**Change in volume per atom and density of states near the Fermi level of point defects in crystals that contain hafnium**

6 point defects in crystals that contain hafnium, change in volume per atom and density of states near the Fermi level. All values calculated with PBE in VASP.

```
crystal     crystal structure                      defect  change in volume (%)  DOS within 0.4 eV of the Fermi level (states/eV per atom)
ZrHfTiN3                 P3m1   C-doped, cell of 24 atoms                  0.64                                                      0.349
Hf3As2S3                P-62m  Si-doped, cell of 24 atoms                 -0.59                                                      0.231
Zr2HfN3                I4/mmm   W-doped, cell of 30 atoms                 -0.90                                                      0.330
Hf2Ti3N5                 R-3m                     6.67% C                  0.54                                                      0.372
HfAl                   P4/mmm                    12.5% Nb                 -1.38                                                      0.673
Hf2Ti2AlN3           P6_3/mmc                    8.33% Zr                  0.16                                                      0.294
```

Of the crystals listed, HfAl with 12.5% Nb has the highest density of states near the Fermi level and Si-doped Hf3As2S3 the lowest. Density of states near the Fermi level and change in volume per atom show no clear relation in this table.